# Survey of net spin moment per atom, density of states near the Fermi level and degree of spin polarisation near the Fermi level in crystals that contain platinum

Calculations with vdW-DF-C09 in SIESTA gave the net spin moment per atom, density of states near the Fermi level and degree of spin polarisation near the Fermi level of the 8 crystals that contain platinum shown below. The geometries come from an earlier relaxation with PBE.

```
crystal	net moment per atom (μB)	DOS within 0.2 eV of the Fermi level (states/eV per atom)	degree of spin polarisation (%)
VPtSi (P-62m)	0.363	0.7	18.7
FePt (P4/mmm)	1.643	0.7	42.2
FeNiPt2 (P4/mmm)	1.187	0.9	53.2
CoNi2Pt3Si3 (P3m1)	0.208	0.9	62.9
AlCoAgPt (P4mm)	0.290	1.0	55.7
CoPdPt (I4mm)	0.865	1.0	64.1
CoPt (R-3m)	1.083	1.1	66.7
NiPt (R-3m)	0.508	1.6	66.9
```

Knowing the density of states near the Fermi level of a crystal in this table says little about its net spin moment per atom. At the two ends of the range in net spin moment per atom stand FePt, with 1.643 μB, and CoNi2Pt3Si3, with 0.208 μB.